This table gives calculated values of the gap between filled and empty levels and maximum atomic spin moment for 8 point defects in crystals that contain nitrogen. The calculations were carried out with PBE0@PBE in GPAW 26.7.0. Structural relaxation was done separately, with PBEsol, before the properties were calculated.

```
crystal    crystal structure                              defect  gap between filled and empty levels (eV)  max. spin moment of an atom (μB)
Li4NF                 I4_1/a           C-doped, cell of 48 atoms                                       2.1                               0.2
Si3N4                  I-43d  Si-on-N antisite, cell of 28 atoms                                       1.9                               0.2
YAl2InN4               P-42m                             12.5% C                                       2.6                               0.2
Na3NO3                  I4cm                             8.33% F                                       2.8                               0.3
Si3Ge3N8                  Pm           C-doped, cell of 28 atoms                                       2.7                               0.2
Sr2CN2Cl2               C2/m                               25% S                                       2.8                               0.1
InAlN2                  P3m1    N interstitial, cell of 37 atoms                                       2.3                               0.2
Ge3N4                 P6_3/m           C-doped, cell of 28 atoms                                       2.5                               0.2
```

In this table, the maximum atomic spin moment and the gap between filled and empty levels show no clear relation to each other.